Each row of the table corresponds to one of 14 crystals that contain lead and gives its elastic constant C11 and Debye temperature. The values were calculated with SevenNet-0 using SevenNet.

```
crystal                    C11 (GPa)  elastic Debye temperature (K)
TiTaPb2O6 (Fm-3m)             293.32                            394
HfTiPb2O6 (Fm-3m)             287.84                            355
ScAlSnPbO6 (R3)               247.21                            427
Sr2ZrPbO6 (P4mm)              213.82                            325
ZnPdPb2O6 (R3)                195.74                            294
RuPbO3 (cubic perovskite)     173.86                            210
TaPb2BiO6 (R-3)               171.22                            265
Pb3BPO3 (P6_3/mmc)            111.16                            203
BaPbF6 (R-3m)                  61.71                            193
CdPbTeSe (R3m)                 58.86                            153
Cd3PbSe4 (R3m)                 52.22                            133
Ge9Pb (R3m)                    49.54                            148
Cu2SnPbTe4 (I-4)               43.49                            110
KPb2 (cubic Laves)             30.92                            113
```

Among the crystals listed, the highest elastic constant C11 belongs to TiTaPb2O6 (293.32 GPa) and the lowest elastic constant C11 to KPb2 (30.92 GPa). In general, the Debye temperature follows the elastic constant C11: where the elastic constant C11 is higher, the Debye temperature is usually higher too. An example that runs the other way is TiTaPb2O6, whose elastic constant C11 of 293.32 GPa is higher than the 247.21 GPa of ScAlSnPbO6, while its Debye temperature, 394 K, is lower than the 427 K found for ScAlSnPbO6. The 8 crystals that contain oxygen have a mean elastic constant C11 of 211.77 GPa, compared with 49.46 GPa for the rest.